Computed density of states near the Fermi level, minimum optical phonon frequency and maximum zone-centre phonon frequency without LO shift of crystals that contain aluminium

We run PBE calculations in CP2K on 10 crystals that contain aluminium and collect their density of states near the Fermi level, minimum optical phonon frequency and maximum zone-centre phonon frequency without LO shift in the table below.

```json
[
  {"crystal": "Li2AlPd (F-43m)", "DOS within 0.2 eV of the Fermi level (states/eV per atom)": 0.37, "min. optical phonon at Γ (cm⁻¹)": 194.2, "max. phonon at Γ, no LO shift (cm⁻¹)": 432.52},
  {"crystal": "AlRh (WC type)", "DOS within 0.2 eV of the Fermi level (states/eV per atom)": 0.71, "min. optical phonon at Γ (cm⁻¹)": 218.9, "max. phonon at Γ, no LO shift (cm⁻¹)": 348.29},
  {"crystal": "ZrAl (WC type)", "DOS within 0.2 eV of the Fermi level (states/eV per atom)": 1.14, "min. optical phonon at Γ (cm⁻¹)": 150.5, "max. phonon at Γ, no LO shift (cm⁻¹)": 294.87},
  {"crystal": "AlAg (WC type)", "DOS within 0.2 eV of the Fermi level (states/eV per atom)": 0.24, "min. optical phonon at Γ (cm⁻¹)": 123.9, "max. phonon at Γ, no LO shift (cm⁻¹)": 247.69},
  {"crystal": "TiAl3 (P4/mmm)", "DOS within 0.2 eV of the Fermi level (states/eV per atom)": 0.77, "min. optical phonon at Γ (cm⁻¹)": 93.0, "max. phonon at Γ, no LO shift (cm⁻¹)": 276.81},
  {"crystal": "ZrZn2Al (P4/mmm)", "DOS within 0.2 eV of the Fermi level (states/eV per atom)": 0.33, "min. optical phonon at Γ (cm⁻¹)": 70.3, "max. phonon at Γ, no LO shift (cm⁻¹)": 306.66},
  {"crystal": "TaAlOs2 (Heusler)", "DOS within 0.2 eV of the Fermi level (states/eV per atom)": 0.05, "min. optical phonon at Γ (cm⁻¹)": 159.0, "max. phonon at Γ, no LO shift (cm⁻¹)": 300.27},
  {"crystal": "LiAl (WC type)", "DOS within 0.2 eV of the Fermi level (states/eV per atom)": 0.27, "min. optical phonon at Γ (cm⁻¹)": 205.0, "max. phonon at Γ, no LO shift (cm⁻¹)": 405.22},
  {"crystal": "AlIn2AsN2 (P3m1)", "DOS within 0.2 eV of the Fermi level (states/eV per atom)": 0.25, "min. optical phonon at Γ (cm⁻¹)": 29.1, "max. phonon at Γ, no LO shift (cm⁻¹)": 574.89},
  {"crystal": "Al3Pt2 (P-3m1)", "DOS within 0.2 eV of the Fermi level (states/eV per atom)": 0.18, "min. optical phonon at Γ (cm⁻¹)": 105.2, "max. phonon at Γ, no LO shift (cm⁻¹)": 348.97}
]
```

The density of states near the Fermi level runs from 0.05 states/eV per atom for TaAlOs2 up to 1.14 states/eV per atom for ZrAl. Maximum zone-centre phonon frequency without LO shift goes up and down with no clear relation to density of states near the Fermi level in these crystals.